**Calculated volume per atom and lattice parameter c for crystals of space group P-6m2 that contain nitrogen**

I ran r2SCAN+D3(BJ)+SOC calculations in the unnamed plane-wave code on 6 crystals of space group P-6m2 that contain nitrogen to get their volume per atom and lattice parameter c. The table gives the results.

```
crystal  volume per atom (Å³)  c (Å)
AlBAsN                   15.6   6.90
AlBPN                    14.8   6.87
AlBSbN                   17.0   6.61
ZrMoN2                   10.8   5.67
HfMoN2                   10.7   5.58
TiMoN2                    9.6   5.39
```

The volume per atom ranges from 9.6 Å³ for TiMoN2 to 17.0 Å³ for AlBSbN. Where the lattice parameter c is larger, the volume per atom tends to be larger too, with some exceptions. Compare AlBAsN with AlBSbN: the first has the larger lattice parameter c (6.90 Å against 6.61 Å) and still the smaller volume per atom (15.6 Å³ against 17.0 Å³).